Results for crystals of space group P4/nmm, volume per atom and density

Below you'll find volume per atom and density of 9 crystals of space group P4/nmm, as calculated with PBE in VASP 6.6.1. The column for mean atomic mass doesn't depend on the calculations at all, only on the formula.

<table>
<tr><th>crystal</th><th>volume per atom (Å³)</th><th>density (g/cm³)</th><th>mean atomic mass (u)</th></tr>
<tr><td>NaScSe2</td><td>23.5</td><td>4.0</td><td>56.5</td></tr>
<tr><td>GaSb</td><td>25.8</td><td>6.2</td><td>95.7</td></tr>
<tr><td>BeSnC</td><td>15.7</td><td>4.9</td><td>46.6</td></tr>
<tr><td>InCuO</td><td>15.4</td><td>7.0</td><td>64.8</td></tr>
<tr><td>KTi</td><td>36.7</td><td>2.0</td><td>43.5</td></tr>
<tr><td>RbGeN</td><td>29.2</td><td>3.3</td><td>57.4</td></tr>
<tr><td>BeSe2</td><td>26.1</td><td>3.5</td><td>55.7</td></tr>
<tr><td>Ta2C</td><td>13.5</td><td>15.3</td><td>124.6</td></tr>
<tr><td>BiAsS</td><td>26.3</td><td>6.7</td><td>105.3</td></tr>
</table>

- Mostly, the crystals with a larger volume per atom show a lower density.
- Against the tendency, BiAsS and NaScSe2 stand the other way round in density: BiAsS has the larger volume per atom (26.3 Å³ vs. 23.5 Å³), but a density of 6.7 g/cm³, which is higher than 4.0 g/cm³.
- With a mean atomic mass of 105.3 u against 56.5 u, the atoms of BiAsS are heavier than those of NaScSe2. That alone explains why BiAsS ends up denser even though each atom takes up more room.
- Of all entries, KTi shows the largest volume per atom, 36.7 Å³, and Ta2C the smallest, 13.5 Å³.